### Computed volume per atom, shear modulus and elastic constant C44 of crystals that contain manganese

The values of volume per atom, shear modulus and elastic constant C44 shown here for 9 crystals that contain manganese come from MACE-MPA-0+D3(BJ) calculations carried out in MACE 0.3.16.

\begin{tabular}{lrrrr}
\hline
crystal & structure & volume per atom (Å³) & shear modulus (GPa) & C44 (GPa) \\
\hline
TiMnIrGe & F-43m & 13.4 & 86.9 & 119.63 \\
HfMnIrGe & F-43m & 15.0 & 31.4 & 78.13 \\
SrMnSeO6 & P312 & 12.8 & 48.8 & 43.76 \\
MnBi2Te2Se2 & R-3m & 27.9 & 18.2 & 24.97 \\
MnBi2Te2Se2 & R3m & 28.2 & 18.5 & 23.14 \\
La2MnCdO6 & R-3 & 13.1 & 22.9 & 16.90 \\
Rb2MnF6 & Fm-3m & 17.8 & 11.0 & 11.53 \\
MnZnPCl & R3m & 22.0 & 15.8 & 8.41 \\
MnCdSe2 & R3m & 26.9 & 10.6 & 8.36 \\
\hline
\end{tabular}

A higher shear modulus tends to go with a higher elastic constant C44, although not in every case. This does not hold for La2MnCdO6 and MnBi2Te2Se2 (R-3m). The shear modulus of La2MnCdO6 is higher (22.9 GPa against 18.2 GPa), but its elastic constant C44 of 16.90 GPa is lower than the 24.97 GPa of MnBi2Te2Se2 (R-3m). The elastic constant C44 ranges from 8.36 GPa for MnCdSe2 up to 119.63 GPa for TiMnIrGe.